Crystals of space group I-42m compared by minimum direct gaps

For 10 crystals of space group I-42m we have calculated the minimum direct gaps with HSE06@PBE, using GPAW 26.7.0, and the results are collected in the following table. The geometries entering these calculations come from a prior relaxation with r2SCAN. The mean atomic mass in the table is not a result of the calculations but follows directly from the formula.

<table>
<tr><th>crystal</th><th>mean atomic mass (u)</th><th>minimum direct gap (eV)</th></tr>
<tr><td>ZrHf2SnSe8</td><td>100</td><td>1.69</td></tr>
<tr><td>ZrHf2SnS8</td><td>69</td><td>2.35</td></tr>
<tr><td>ZrHf2SnO8</td><td>58</td><td>5.67</td></tr>
<tr><td>BaZr2SnO6</td><td>53</td><td>3.70</td></tr>
<tr><td>NaLaSn2O6</td><td>50</td><td>3.69</td></tr>
<tr><td>ZrAl2PbO6</td><td>45</td><td>4.19</td></tr>
<tr><td>SrHfAl2O6</td><td>42</td><td>5.06</td></tr>
<tr><td>SrCaZr2O6</td><td>41</td><td>5.69</td></tr>
<tr><td>Na2SrSiS4</td><td>36</td><td>4.21</td></tr>
<tr><td>Si7Ge</td><td>34</td><td>1.23</td></tr>
</table>

The minimum direct gap is largest for SrCaZr2O6, where it reaches 5.69 eV, and smallest for Si7Ge, where it comes to 1.23 eV. Setting the mean atomic mass beside the minimum direct gap, we see no recognizable trend in the values of this table. Splitting the table into the 6 crystals that contain oxygen and those that do not, we find mean values of the minimum direct gap of 4.67 eV and 2.37 eV respectively. Consider ZrHf2SnO8 5.67 eV, ZrHf2SnS8 2.35 eV, ZrHf2SnSe8 1.69 eV. Here one element moves down its group of the periodic table, and the minimum direct gap drops steadily from one member to the next.